The values in the table are computed ones: the volume per atom, formation energy and lattice parameter b of 11 crystals of space group C222 that contain tin, from r2SCAN runs in the unnamed plane-wave code.

| crystal | volume per atom (Å³) | formation energy (eV/atom) | b (Å) |
|---|---|---|---|
| Sn9Pb3O16 | 17.630 | −1.279 | 12.4192 |
| W2MoSn6 | 19.439 | 0.452 | 9.0138 |
| WMo2Sn6 | 19.451 | 0.337 | 9.0174 |
| NiCuSn8 | 23.337 | 0.062 | 11.6979 |
| NiAuSn8 | 24.092 | 0.009 | 11.5505 |
| ZnPtSn8 | 24.742 | −0.013 | 12.0299 |
| AuPtSn8 | 24.752 | −0.094 | 11.7604 |
| AuPdSn8 | 24.777 | −0.064 | 11.6770 |
| AuSn8Sb | 27.558 | 0.129 | 12.5303 |
| Sn2Se6C | 33.816 | 0.257 | 12.8720 |
| Sn2Te6C | 43.785 | 0.458 | 14.2177 |

Crystals with a larger volume per atom tend to have a larger lattice parameter b as well, though this is not a strict rule. Compare NiAuSn8 with Sn9Pb3O16. Although NiAuSn8 has a larger volume per atom (24.092 Å³ versus 17.630 Å³), its lattice parameter b is smaller (11.5505 Å versus 12.4192 Å). Among these crystals, W2MoSn6 has the smallest lattice parameter b, 9.0138 Å, while Sn2Te6C has the largest lattice parameter b, 14.2177 Å.